**Band gaps for a set of crystals of space group Pm that contain nitrogen**

For 16 crystals of space group Pm that contain nitrogen, band gaps were calculated with CP2K at the LDA level, and the results are collected below. Relaxation of the structures had been done with r2SCAN before this step. Only the mean atomic mass does not come from the calculations, since it follows directly from the formula.

| crystal | band gap (eV) | mean atomic mass (u) |
|---|---|---|
| ScAl3N4 | 3.55 | 22.7 |
| GaAl3N4 | 3.63 | 25.8 |
| Ga3In2Sb3N8 | 0.00 | 57.3 |
| YSc4In3N8 | 0.85 | 45.3 |
| ScGa3N4 | 2.17 | 38.8 |
| ScIn3N4 | 0.71 | 55.7 |
| Y2Al3B3N8 | 1.32 | 25.2 |
| SiGe5N8 | 2.67 | 35.9 |
| Sc3Ga3In2N8 | 1.33 | 42.9 |
| Al3In2B3N8 | 2.03 | 28.4 |
| Sc2Al3B3N8 | 2.01 | 19.7 |
| Al5Ga3N8 | 3.27 | 28.5 |
| Al2GaIn5Sb2N6 | 0.00 | 64.1 |
| Si2GeSn3N8 | 1.46 | 42.6 |
| ScAlIn4N6 | 0.60 | 51.3 |
| AlGaIn2N4 | 0.69 | 47.8 |

Crystals with a higher mean atomic mass mostly have a smaller band gap, though not in every case. The trend does not hold for ScGa3N4 and Y2Al3B3N8. Although ScGa3N4 has the higher mean atomic mass (38.8 u against 25.2 u), its band gap is larger: 2.17 eV against 1.32 eV. In the comparison of Al5Ga3N8 with Sc2Al3B3N8, we found a further exception. Here Al5Ga3N8 has the higher mean atomic mass (28.5 u versus 19.7 u for Sc2Al3B3N8), and still its band gap is larger (3.27 eV versus 2.01 eV). For ScAl3N4 3.55 eV, ScGa3N4 2.17 eV, ScIn3N4 0.71 eV, the band gap decreases steadily as one element moves down its group.

Calculations with LDA tend to give band gaps below the measured ones.